**Band gap and shear modulus of selected crystals that contain scandium**

For 14 crystals that contain scandium we give the band gap and shear modulus. All values were computed with PBEsol using the unnamed code.

| crystal | band gap (eV) | shear modulus (GPa) |
|---|---|---|
| Y3Sc2InSb6 (P3m1) | 0.0 | 28.4 |
| ScPdSb (half-Heusler) | 0.3 | 51.0 |
| Sc2BiF9 (Cmmm) | 4.5 | 32.1 |
| Sc3GaInN5 (Imm2) | 1.1 | 116.9 |
| Sc2CuAgS4 (I-4) | 1.3 | 9.4 |
| Sc4AlGaIn4N10 (Pm) | 1.7 | 112.0 |
| Sc2Al3GaN6 (C2/m) | 1.6 | 163.0 |
| Y3Sc4N7 (R-3m) | 0.0 | 141.6 |
| Sc4Ga2Ge3O15 (Cc) | 3.6 | 61.6 |
| ScZnAsSe (R3m) | 1.3 | 11.8 |
| ScGaCu2S4 (I-42m) | 1.0 | 16.2 |
| ScGaP2O8 (P-4) | 5.0 | 12.3 |
| ScNbPb2O6 (Amm2) | 2.7 | 48.8 |
| Sc3Al3GaIn4BN12 (P3) | 1.3 | 67.9 |

The extremes of shear modulus are Sc2Al3GaN6 with 163.0 GPa and Sc2CuAgS4 with 9.4 GPa. Across this table, the band gap gives no clear guide to the shear modulus. Splitting the table, the 5 crystals that contain nitrogen average 120.3 GPa in shear modulus, while the others average 30.2 GPa.

With PBEsol, calculated band gaps tend to come out smaller than those measured.